Listed below are mean nearest-neighbour distance, density and band gap for 7 crystals that contain gallium. None of the values is measured, since all come from revPBE+D3(BJ) calculations in GPAW.

| crystal | mean nearest-neighbour distance (Å) | density (g/cm³) | band gap (eV) |
|---|---|---|---|
| Ga2PN (P3m1) | 2.09 | 4.82 | 0.00 |
| GaInSe2 (R3m) | 2.56 | 5.47 | 0.42 |
| Ga2AsN (P3m1) | 2.12 | 5.60 | 0.00 |
| Ga2SbN (P3m1) | 2.17 | 6.02 | 0.00 |
| GaIn3AsN3 (Amm2) | 2.14 | 6.37 | 0.00 |
| GaAs (rock salt) | 2.64 | 6.50 | 0.00 |
| GaBi (zinc blende) | 2.74 | 7.32 | 0.00 |

GaBi shows the largest mean nearest-neighbour distance in the table, with 2.74 Å. Ga2PN lies at the other end, with 2.09 Å. Crystals with a larger mean nearest-neighbour distance tend to have a higher density. One exception concerns GaInSe2 and GaIn3AsN3. Of the two, GaInSe2 has the larger mean nearest-neighbour distance, at 2.56 Å compared with 2.14 Å. Its density of 5.47 g/cm³ is nevertheless lower than the 6.37 g/cm³ found for GaIn3AsN3. The series Ga2PN 2.09 Å, Ga2AsN 2.12 Å, Ga2SbN 2.17 Å differs only in one element, taken from successive rows of one group. Along it, the mean nearest-neighbour distance increases at each step.